### Listing of ionisation energy, electron affinity and minimum direct gap for films with (100) faces

Below are 9 films with (100) faces with their ionisation energy, electron affinity and minimum direct gap, each calculated in GPAW 26.7.0 using PBE.

```
crystal        crystal structure                   film  ionisation energy (eV)  electron affinity (eV)  minimum direct gap (eV)
HfGeO4(100)                 Cmmm                  6.6 Å                    8.05                     6.5                     1.54
SnO2(100)                      –  7 Å, O at the surface                    8.00                     6.4                     1.66
ZrTiO4(100)              P-42_1m                  7.2 Å                    7.48                     4.9                     2.58
HfO2(100)               P4_2/nmc                 16.2 Å                    5.63                     1.9                     3.77
Si3Ge(100)                Pmn2_1        5.9 Å, H-capped                    5.18                     3.1                     2.51
Pb4TeS3(100)                C2/m                 21.3 Å                    5.11                     4.4                     0.79
Al4InSb5(100)               Imm2                  4.5 Å                    5.08                     3.7                     1.40
Si2GeC(100)               Pmn2_1                  8.4 Å                    4.86                     4.5                     0.49
SiGe2Pb(100)              Pmn2_1                  4.2 Å                    4.36                     4.0                     0.41
```

Across the table, minimum direct gaps and ionisation energies mostly rise together. Compare HfO2(100) with HfGeO4(100): the minimum direct gap of HfO2(100) is larger at 3.77 eV (against 1.54 eV), but its ionisation energy of 5.63 eV is lower than the 8.05 eV of HfGeO4(100). Of all entries, HfO2(100) has the largest minimum direct gap, 3.77 eV, and SiGe2Pb(100) the smallest, 0.41 eV.